## Table of layer spacing, band gap and mean nearest-neighbour distance for sheets that contain chlorine

Below are the layer spacing, band gap and mean nearest-neighbour distance of 9 sheets that contain chlorine. All values were calculated with r2SCAN+rVV10, using VASP.

| crystal | form | layer spacing (Å) | band gap (eV) | mean nearest-neighbour distance (Å) |
|---|---|---|---|---|
| Mg3ICl5 | 2 layers | 6.3632 | 5.6 | 2.5370 |
| Bi2BrClO2 | 2 layers | 7.8678 | 2.8 | 2.5852 |
| CrCl3 | 2 layers | 5.7628 | 2.4 | 2.3441 |
| ZrNCl | 2 layers | 9.2178 | 2.1 | 2.3383 |
| CrClO | 2 layers | 7.7182 | 1.5 | 2.0911 |
| CoCl2 | 3 layers | 5.7401 | 1.5 | 2.4264 |
| Sc2CCl2 | 3 layers | 8.8789 | 1.1 | 2.4351 |
| BiTeCl | 3 layers | 6.3454 | 0.4 | 2.9683 |
| FeCl2 | turned 180°, Cl over Cl | 6.3950 | 0.0 | 2.4506 |

Sorting by the layer spacing does not give any clear pattern in the mean nearest-neighbour distance. The largest layer spacing belongs to ZrNCl (9.2178 Å), the smallest layer spacing to CoCl2 (5.7401 Å).